The values in this table are basal-plane thermal expansion coefficient at 300 K and Poisson's ratio for 17 crystals of space group P6_3/mmc, calculated in UPET at the PET-OMAD-S level.

| crystal | basal-plane thermal expansion coefficient at 300 K (×10⁻⁶/K) | Poisson's ratio |
|---|---|---|
| Cu | 14.8 | 0.3435 |
| Li3As | 23.4 | 0.1625 |
| K3As | 45.6 | 0.2894 |
| GaCuO2 | 11.2 | 0.3466 |
| BaAgSb | 9.9 | 0.2334 |
| Ag | 21.4 | 0.3261 |
| KZnSb | 7.0 | 0.2107 |
| BaLiAs | 19.9 | 0.2128 |
| K3Bi | 42.2 | 0.2524 |
| SrLiP | 24.7 | 0.1878 |
| K3Sb | 36.5 | 0.2772 |
| Li3N | 25.6 | 0.2068 |
| LiNbS2 | 7.4 | 0.2288 |
| MoB2 | 4.9 | 0.2042 |
| KNbS2 | 14.6 | 0.2715 |
| InAuO2 | 6.6 | 0.3661 |
| ReB2 | 4.4 | 0.1880 |

For these crystals, knowing the Poisson's ratio does not help much in guessing the basal-plane thermal expansion coefficient at 300 K. With Poisson's ratios of 0.2107 and 0.2068, KZnSb and Li3N are very close in Poisson's ratio. Their basal-plane thermal expansion coefficients at 300 K, 7.0 ×10⁻⁶/K and 25.6 ×10⁻⁶/K, are not. The mean Poisson's ratio is 0.1997 for the 5 crystals that contain lithium and 0.2758 for all the others.